I ran WC calculations in GPAW for 9 crystals of two elements, and the table gives their density, density of states near the Fermi level and volume per atom. The mean atomic mass in the table is not a result of the calculations. It follows from the formula of each crystal.

```
crystal             mean atomic mass (u)  density (g/cm³)  DOS within 0.2 eV of the Fermi level (states/eV per atom)  volume per atom (Å³)
TiAl5 (R32)                           30            3.150                                                      0.709                16.057
Al5Mo (R32)                           38            4.188                                                      0.263                15.255
Al2Cu (P4/mmm)                        39            4.074                                                      0.296                15.967
CdO (CsCl type)                       64            8.912                                                      0.286                11.964
NiAs (NiAs type)                      67            7.906                                                      0.579                14.032
LaS (rock salt)                       85            5.778                                                      0.554                24.568
TaGe (zinc blende)                   127            8.662                                                      0.832                24.305
TaAs (WC type)                       128           12.370                                                      0.144                17.174
HfOs (CsCl type)                     184           18.144                                                      0.179                16.872
```

At the top of the density range is HfOs with 18.144 g/cm³, and at the bottom is TiAl5 with 3.150 g/cm³. Where the mean atomic mass is higher, the density is mostly higher too.

LaS does not follow this: its mean atomic mass is higher than that of CdO (85 u against 64 u), yet its density is lower (5.778 g/cm³ against 8.912 g/cm³). More room per atom makes LaS the less dense crystal. With 24.568 Å³ against 11.964 Å³ for CdO, the volume outweighs the heavier atoms of LaS. Averaged over the 3 crystals that contain aluminium, the density is 3.804 g/cm³. For the rest it is 10.295 g/cm³.